Distance to the site's neighbours and change in volume per atom computed for point defects in crystals that contain palladium

This table contains calculated values of distance to the site's neighbours and change in volume per atom for 9 point defects in crystals that contain palladium. The calculations used PET-OMat-S and were carried out in UPET.

```
crystal,crystal structure,defect,mean distance to neighbours (Å),change in volume (%)
Ga5Pd,I4/mcm,"Au-doped, cell of 24 atoms",2.775,1.90
Cu3Pd,Cu3Au type,3.7% Au,2.690,1.34
PdPt3Si2,C222,"In-doped, cell of 24 atoms",2.784,2.51
MgPd3,I4/mmm,4.17% Cd,2.852,1.06
Pd,fcc,6.25% Cu,2.754,-1.33
FeNiPdPt,Pmmm,25% Ga,2.705,0.61
Pd2Pt2GeSn,Pmmm,25% In,2.952,2.83
Fe6PdPt,P4/mmm,"Ni-doped, cell of 32 atoms",2.571,-1.40
Ni2Pd2SiGe3,Pm,"12.5% Mn, +3% biaxial strain in the (001) plane",2.679,0.40
```

Of all entries, Pd2Pt2GeSn with 25% In has the largest distance to the site's neighbours, 2.952 Å, and Ni-doped Fe6PdPt the smallest, 2.571 Å. In general, where the change in volume per atom is larger, the distance to the site's neighbours is larger too. The tendency does not hold for Au-doped Ga5Pd compared with MgPd3 with 4.17% Cd. Although the change in volume per atom of Au-doped Ga5Pd is larger (1.90 % against 1.06 %), its distance to the site's neighbours, 2.775 Å, is smaller than the 2.852 Å of MgPd3 with 4.17% Cd.